# Results for degree of spin polarisation near the Fermi level and maximum atomic spin moment of crystals that contain nickel

For 7 crystals that contain nickel, the degree of spin polarisation near the Fermi level and maximum atomic spin moment were calculated with r2SCAN+rVV10 in VASP 6.6.1, and the results are collected in the following table. The structures used here had previously been relaxed with PBE. The mean atomic mass is included for comparison. It is obtained from the formula rather than from the calculations.

| crystal | structure | degree of spin polarisation (%) | max. spin moment of an atom (μB) | mean atomic mass (u) |
|---|---|---|---|---|
| Mn3Ni3Ge2 | R-3m | 1.6 | 2.979 | 60.8 |
| MnNi | P4/mmm | 33.4 | 3.835 | 56.8 |
| FeNi | R-3m | 71.2 | 2.868 | 57.3 |
| Ni3Au | Fm-3m | 69.2 | 0.716 | 93.3 |
| AlNi6Ru | P4/mmm | 44.3 | 1.772 | 60.0 |
| MnNi3 | Cu3Au type | 34.2 | 3.637 | 57.8 |
| Ni3Pd | Fm-3m | 74.7 | 0.795 | 70.6 |

The highest degree of spin polarisation near the Fermi level in the table is found for Ni3Pd (74.7 %), and the lowest degree of spin polarisation near the Fermi level for Mn3Ni3Ge2 (1.6 %). A tendency is seen for the maximum atomic spin moment to decrease as the degree of spin polarisation near the Fermi level increases: crystals with a higher degree of spin polarisation near the Fermi level mostly show a smaller maximum atomic spin moment.

Comparison of MnNi with Mn3Ni3Ge2 shows a departure from this pattern. The degree of spin polarisation near the Fermi level of MnNi is higher (33.4 % compared with 1.6 %), whereas its maximum atomic spin moment is larger (3.835 μB compared with 2.979 μB). Averaged over the 3 crystals that contain manganese, the degree of spin polarisation near the Fermi level amounts to 23.1 %. For the rest of the table the corresponding mean is 64.8 %.